# Calculated density of states near the Fermi level and substitution energy for point defects in crystals that contain copper

We look at 19 point defects in crystals that contain copper. Their density of states near the Fermi level and substitution energy were calculated with PBEsol. The code was VASP 6.6.1.

| crystal | crystal structure | defect | DOS within 0.4 eV of the Fermi level (states/eV per atom) | substitution energy (eV) |
|---|---|---|---|---|
| Th8Cd3Cu | P422 | Au-doped, cell of 24 atoms | 1.20 | -1.1 |
| La2CuAgSi2 | P-6m2 | In-doped, cell of 24 atoms | 0.68 | -0.2 |
| CuO | P4_2/mmc | N-doped, cell of 32 atoms | 0.54 | 2.5 |
| Ni3Cu3Sb2 | P-4m2 | Bi-doped, cell of 32 atoms | 0.53 | 1.0 |
| CoCuBC | Amm2 | Al-doped, cell of 32 atoms | 0.48 | 0.1 |
| NiCuSi | half-Heusler | Zn-doped, cell of 24 atoms | 0.46 | -0.3 |
| CuSe2 | Pnnm | Cd-doped, cell of 24 atoms | 0.43 | -0.3 |
| Al5NiCu | R3m | Zn-doped, cell of 28 atoms | 0.38 | 0.1 |
| Al4NiCu | P3m1 | Si-doped, cell of 24 atoms | 0.37 | 0.1 |
| Al4CuRu | R-3m | Ge-doped, cell of 24 atoms | 0.36 | 0.0 |
| AlCuTe2 | R-3m | Zn-doped, cell of 28 atoms | 0.36 | -0.5 |
| Al4CuPt | R-3m | Cd-doped, cell of 24 atoms | 0.35 | 1.2 |
| Al3CoCuIr | P4mm | Si-doped, cell of 24 atoms | 0.32 | 0.8 |
| Cu3AsS4 | Pmn2_1 | Hg-doped, cell of 32 atoms | 0.28 | 0.9 |
| Cu | fcc | Au-doped, cell of 27 atoms | 0.28 | 0.0 |
| Al2Cu | P-3m1 | Sn-doped, cell of 27 atoms | 0.26 | 0.7 |
| Al5NiCu2Ag2 | Cm | Sn-doped, cell of 30 atoms | 0.25 | 0.7 |
| GaCuTe2 | R3m | Pd-doped, cell of 28 atoms | 0.24 | 0.0 |
| MgCu4Sn | F-43m | Al-doped, cell of 24 atoms | 0.17 | 0.5 |

Sorting by substitution energy gives no clear order in density of states near the Fermi level. The two look unrelated in this set. The highest density of states near the Fermi level in the table belongs to Au-doped Th8Cd3Cu. The lowest belongs to Al-doped MgCu4Sn.